Listed below are the gap between filled and empty levels, change in volume per atom and distance to the site's neighbours of 9 point defects in crystals that contain silver, as obtained from calculations at the r2SCAN level with the unnamed code.

```
crystal      crystal structure                      defect  gap between filled and empty levels (eV)  change in volume (%)  mean distance to neighbours (Å)
InAgO2                    R-3m  Ga-doped, cell of 28 atoms                                     0.753                 -2.92                            2.020
Ag2SO3                  P2_1/c  Bi-doped, cell of 48 atoms                                     0.094                  1.53                            2.064
CdCuAgSiSe4                I-4  Zn-doped, cell of 32 atoms                                     0.652                 -1.33                            2.544
InAgSe2                  I-42d  Mg-doped, cell of 32 atoms                                     0.000                  0.84                            2.613
AlAgTe2                  I-42d  Sn-doped, cell of 32 atoms                                     0.591                 -0.57                            2.675
ZnAg2SnS4               Pmn2_1  Sb-doped, cell of 32 atoms                                     0.322                  2.32                            2.706
VAg3Te4                  P-43m  Bi-doped, cell of 32 atoms                                     0.000                  0.08                            2.764
BaAgSeF                 P4/nmm  Rb-doped, cell of 32 atoms                                     0.000                  1.13                            2.794
CdCuAgSiTe4                I-4                    12.5% Pb                                     0.000                  2.58                            3.071
```

For most pairs of crystals in the table, the one with the larger distance to the site's neighbours has the smaller gap between filled and empty levels. An exception is Sn-doped AlAgTe2. Its distance to the site's neighbours (2.675 Å) is larger than that of Bi-doped Ag2SO3 (2.064 Å), yet its gap between filled and empty levels, 0.591 eV, is larger than the 0.094 eV of Bi-doped Ag2SO3.